**Table of change in volume per atom, distance to the site's neighbours and density of states near the Fermi level for point defects in crystals that contain oxygen**

Listed below are 10 point defects in crystals that contain oxygen together with their change in volume per atom, distance to the site's neighbours and density of states near the Fermi level, as obtained from calculations with PBEsol in VASP 6.6.1.

| crystal | crystal structure | defect | change in volume (%) | mean distance to neighbours (Å) | DOS within 0.4 eV of the Fermi level (states/eV per atom) |
|---|---|---|---|---|---|
| VO2 | P4_2/mnm | Al-doped, cell of 24 atoms | -1.0 | 1.902 | 0.5 |
| HfTiW2O8 | Cmm2 | 6.25% H | -0.5 | 2.006 | 0.4 |
| BaMoO3 | cubic perovskite | 8.33% N | 0.1 | 1.896 | 0.3 |
| Re2MoO9 | Cmmm | N-doped, cell of 24 atoms | 0.6 | 1.857 | 0.2 |
| HfWO4 | Cmmm | Mo-doped, cell of 24 atoms | 0.6 | 2.094 | 0.5 |
| IrO2 | Pa-3 | 6.25% F | 1.0 | 2.079 | 0.6 |
| Ba2LaCu3O7 | Pmmm | 14.3% N | 1.2 | 1.912 | 0.4 |
| Sr2CuAsO6 | Fm-3m | Sn-doped, cell of 40 atoms | 2.5 | 2.017 | 0.5 |
| BaTaO3 | R-3m | 14.3% La, −2% biaxial strain in the (111) plane | 3.8 | 2.271 | 0.2 |
| Sr3Fe2CuO6 | Pmmm | 16.7% As | 15.4 | 2.255 | 0.5 |

Among the entries, Sr3Fe2CuO6 with 16.7% As has the largest change in volume per atom, at 15.4 %, and Al-doped VO2 has the smallest change in volume per atom, at -1.0 %. As a rule, though not without exceptions, a larger distance to the site's neighbours is accompanied by a larger change in volume per atom. A counterexample is provided by HfTiW2O8 with 6.25% H and N-doped Re2MoO9. The former has the larger distance to the site's neighbours, 2.006 Å as opposed to 1.857 Å, but the smaller change in volume per atom, -0.5 % as opposed to 0.6 %.